The distance to the site's neighbours and substitution energy of 15 point defects in crystals that contain titanium were calculated with HSE06 in the unnamed plane-wave code, and the results are collected in the following table.

```
crystal,crystal structure,defect,mean distance to neighbours (Å),substitution energy (eV)
Ti2In5,P4/mbm,"Hf-doped, cell of 28 atoms",3.050,-0.059
Ti2Sn,P6_3/mmc,"Sb-doped, cell of 36 atoms",2.906,-0.143
Ti,hcp,"Co-doped, cell of 36 atoms",2.834,1.502
Ti2SbP,P6_3/mmc,"Sn-doped, cell of 32 atoms",2.826,0.888
TiSe,NiAs type,"I-doped, cell of 36 atoms",2.814,2.569
TiPt3,Cu3Au type,"W-doped, cell of 32 atoms",2.757,3.988
Ti5Si3,P6_3/mcm,"Hf-doped, cell of 48 atoms",2.663,0.811
TiSi,Pnma,"Pt-doped, cell of 32 atoms",2.603,0.402
TiFe4Si3,P4/mmm,"Sb-doped, cell of 32 atoms",2.447,4.356
HfTi4N4,I4/m,"Pb-doped, cell of 36 atoms",2.387,8.156
TiC,rock salt,"Si-doped, cell of 54 atoms",2.325,3.486
Ti8C5,R-3m,"Si-doped, cell of 26 atoms",2.300,4.098
SrTiO3,I4/mcm,"Pb-doped, cell of 40 atoms",2.093,8.694
Sr2TiO4,I4/mmm,"W-doped, cell of 63 atoms",1.956,4.621
TiO2,I4_1/amd,"Cu-doped, cell of 54 atoms",1.914,11.449
```

Among these crystals, Hf-doped Ti2In5 has the largest distance to the site's neighbours (3.050 Å) and Cu-doped TiO2 the smallest distance to the site's neighbours (1.914 Å). A larger distance to the site's neighbours is, for most entries, accompanied by a lower substitution energy. Compared with Pt-doped TiSi, Co-doped Ti combines a larger distance to the site's neighbours (2.834 Å versus 2.603 Å) with a higher substitution energy (1.502 eV versus 0.402 eV), contrary to the tendency stated above.

Defect energies are for neutral defects, with atoms exchanged with the pure elements.